For 17 crystals with the diamond structure, the lattice parameter a and density were calculated with r2SCAN using VASP 6.6.1, and the results are collected in the table below.

| crystal | a (Å) | density (g/cm³) |
|---|---|---|
| Be | 4.93 | 1.00 |
| Cl | 6.41 | 1.79 |
| B | 4.05 | 2.16 |
| Br | 6.96 | 3.15 |
| C | 3.56 | 3.54 |
| Ba | 7.69 | 4.01 |
| Te | 7.16 | 4.62 |
| Zr | 6.20 | 5.09 |
| Nb | 5.86 | 6.13 |
| Ni | 5.01 | 6.19 |
| La | 6.66 | 6.23 |
| Fe | 4.80 | 6.70 |
| Pd | 5.74 | 7.48 |
| Ru | 5.42 | 8.43 |
| Hg | 6.78 | 8.54 |
| Ta | 6.04 | 10.93 |
| Au | 6.09 | 11.60 |

Among these crystals, the lattice parameter a is largest for Ba (7.69 Å) and smallest for C (3.56 Å). The lattice parameter a does not appear to follow the density in any consistent way across this set of crystals.